Band gap, ionisation energy and electron affinity for a set of films that contain zinc

For 10 films that contain zinc, the band gap, ionisation energy and electron affinity were calculated with PBE+D3(BJ) using SIESTA 5.4.2. The values are given below. Structural relaxation was done separately with PBEsol, and the relaxed structures were used as input.

| crystal | crystal structure | film | band gap (eV) | ionisation energy (eV) | electron affinity (eV) |
|---|---|---|---|---|---|
| ZnTe(10-10) | wurtzite | 11.1 Å | 2.01 | 5.07 | 3.062 |
| MgZnO2(11-20) | R3m | 6.5 Å | 2.21 | 5.29 | 3.083 |
| ZnCdHg4Se6(010) | Cm | 12.8 Å | 0.79 | 5.47 | 4.686 |
| MgZn2CdO4(010) | Cm | 8.3 Å | 1.45 | 5.67 | 4.225 |
| MgZnSeS(11-20) | R3m | 6.0 Å | 2.78 | 5.89 | 3.107 |
| ZnGa2S4(101) | I-42m | 4.6 Å | 2.12 | 6.10 | 3.979 |
| MgZn3S4(100) | Pmn2_1 | 7.7 Å | 3.24 | 6.10 | 2.863 |
| Mg3ZnSe4(11-20) | R-3m | 3.8 Å | 3.04 | 6.23 | 3.184 |
| ZnSb2O6(001) | P4_2/mnm | 9.3 Å | 0.82 | 7.09 | 6.275 |
| ZnSnO3(001) | C2/m | 11.8 Å | 1.65 | 7.52 | 5.879 |

- Where a crystal has a larger band gap than another, its electron affinity is in most cases smaller.
- A counterexample is given by Mg3ZnSe4(11-20) and ZnTe(10-10). Although Mg3ZnSe4(11-20) has the larger band gap (3.04 eV against 2.01 eV), a larger electron affinity is obtained for it (3.184 eV against 3.062 eV).
- The 5 crystals that contain magnesium have a mean band gap of 2.54 eV. For the remaining crystals it is 1.48 eV.
- The largest band gap in the table is found for MgZn3S4(100) (3.24 eV), and the smallest band gap for ZnCdHg4Se6(010) (0.79 eV).